### Calculated mean nearest-neighbour distance and surface energy of films with (001) faces that contain molybdenum

Below are 8 films with (001) faces that contain molybdenum. For each one, LAMMPS calculations at the EAM level give the mean nearest-neighbour distance and surface energy shown.

```
crystal      crystal structure    film  mean nearest-neighbour distance (Å)  surface energy (J/m²)
W2Mo(001)               I4/mmm   9.4 Å                               2.7207                   3.21
NiMo(001)               P4/nmm  10.9 Å                               2.5537                   2.73
Ti2Mo5(001)               C2/m  13.9 Å                               2.7216                   2.57
W3Mo2(001)                C2/m  10.0 Å                               2.7135                   2.55
Mo(001)                    bcc  11.0 Å                               2.7218                   2.47
TaW2Mo(001)               C2/c   6.8 Å                               2.7290                   2.33
TaMo2(001)                Cmcm   9.0 Å                               2.7342                   2.18
Ta2Mo(001)                Fmmm  20.4 Å                               2.7715                   2.13
```

Of all entries, W2Mo(001) shows the highest surface energy (3.21 J/m²) and Ta2Mo(001) the lowest (2.13 J/m²). You can see a tendency for the mean nearest-neighbour distance to be smaller where the surface energy is higher. Compare W2Mo(001) and NiMo(001): the surface energy is 3.21 J/m² for W2Mo(001) and 2.73 J/m² for NiMo(001), while the mean nearest-neighbour distance is 2.7207 Å and 2.5537 Å. So W2Mo(001) has the higher surface energy but a larger mean nearest-neighbour distance. If you average the surface energy over the 3 crystals that contain tantalum, you get 2.21 J/m². For the remaining crystals you get 2.71 J/m².